Below are 13 crystals of space group Pmm2. The columns give their longitudinal speed of sound, Poisson's ratio and Fermi velocity. These values come from PBEsol calculations in VASP.

| crystal | longitudinal speed of sound (km/s) | Poisson's ratio | mean Fermi velocity (×10⁵ m/s) |
|---|---|---|---|
| NiCu2Pt | 4.84 | 0.34 | 2.8 |
| AlCuRh2 | 5.96 | 0.32 | 4.5 |
| Ta2SiGe | 4.68 | 0.37 | 6.9 |
| MnFe3 | 7.93 | 0.25 | 3.1 |
| NiRu3 | 6.64 | 0.29 | 3.6 |
| PtRhMo2 | 6.14 | 0.27 | 5.3 |
| TaNbC2 | 6.55 | 0.31 | 3.6 |
| Cu3Ir | 4.70 | 0.38 | 3.8 |
| Ni3Ir | 5.36 | 0.33 | 1.8 |
| Ni2SiGe | 5.54 | 0.38 | 5.9 |
| InBAsP | 5.34 | 0.30 | 5.1 |
| CoCu3 | 5.35 | 0.34 | 2.9 |
| RbCeSeO | 3.14 | 0.34 | 0.4 |

Crystals with a higher longitudinal speed of sound mostly have a lower Poisson's ratio. This is a tendency, not a strict rule. An exception: Ni2SiGe has a longitudinal speed of sound of 5.54 km/s, above the 4.84 km/s of NiCu2Pt. Its Poisson's ratio, 0.38, is higher than the 0.34 of NiCu2Pt. MnFe3 has the highest longitudinal speed of sound in the table, at 7.93 km/s. RbCeSeO has the lowest, at 3.14 km/s.